The table listed the Debye temperature, formation energy, elastic constant C13 and elastic constant C33 of 13 crystals that contain aluminium, calculated with PET-MAD-S 1.6 in UPET.

| crystal | structure | elastic Debye temperature (K) | formation energy (eV/atom) | C13 (GPa) | C33 (GPa) |
|---|---|---|---|---|---|
| ScAl2GaN4 | R-3m | 916.82 | -1.312 | 76 | 564.54 |
| Al2PN | P3m1 | 664.85 | -0.816 | 73 | 275.06 |
| Y2ScAlN4 | R3m | 646.47 | -1.762 | 79 | 386.73 |
| InAlN2 | P3m1 | 553.63 | -0.768 | 97 | 353.85 |
| AlWCN | P3m1 | 482.24 | -0.331 | 125 | 519.49 |
| TaAl6W | P4/mmm | 470.49 | -0.294 | 53 | 313.53 |
| Al5As2P3 | I-4m2 | 463.00 | -0.682 | 54 | 113.50 |
| NbAl5 | P-3m1 | 303.34 | -0.032 | 72 | 173.14 |
| AlCuAg | P3m1 | 294.57 | 0.006 | 64 | 198.72 |
| Al3Cd | P-6m2 | 274.64 | 0.099 | 55 | 98.34 |
| LuAlIn2 | P4/mmm | 245.68 | -0.394 | 44 | 103.53 |
| AlGaIn2Sb4 | I-42m | 219.07 | -0.226 | 35 | 65.46 |
| Th2Al | I4/mcm | 174.31 | -0.326 | 38 | 86.09 |

The crystals with the higher formation energy generally had the lower Debye temperature. The tendency did not hold for AlCuAg and Th2Al. With a higher formation energy (0.006 eV/atom against -0.326 eV/atom), AlCuAg nevertheless had the higher Debye temperature of the two (294.57 K against 174.31 K).

The 5 crystals that contain nitrogen had a mean formation energy of -0.998 eV/atom, the others a mean of -0.231 eV/atom. Of the crystals listed, Al3Cd had the highest formation energy, 0.099 eV/atom, and Y2ScAlN4 had the lowest formation energy, -1.762 eV/atom.

Calculations of this kind did not show whether all of these crystals can be made, and some of them exist only on paper.